Minimum direct gaps in a set of crystals of space group C2/m

Using PySCF at the LDA level, I obtained the minimum direct gaps for 8 crystals of space group C2/m, as tabulated below. All structures were relaxed with PBE+D3(BJ) prior to the calculations reported here. Unlike the other columns, the mean atomic mass requires no calculation and is derived from the formula alone.

```
crystal  minimum direct gap (eV)  mean atomic mass (u)
LiGaCl4                     2.98                 36.41
AlAuCl4                     1.65                 60.96
PtSnS4                      1.23                 73.67
SnSeS                       0.88                 76.58
As2Se3                      0.55                 77.35
BiI                         0.55                167.94
CdPTe3                      0.41                105.24
BiSbS3                      0.39                 85.38
```

LiGaCl4 shows the largest minimum direct gap in the table, 2.98 eV, while BiSbS3 shows the smallest, 0.39 eV. Across the table, the minimum direct gap and the mean atomic mass broadly move in opposite directions. An exception: BiI has a larger minimum direct gap than BiSbS3 (0.55 eV against 0.39 eV), yet its mean atomic mass of 167.94 u is higher than the 85.38 u of BiSbS3.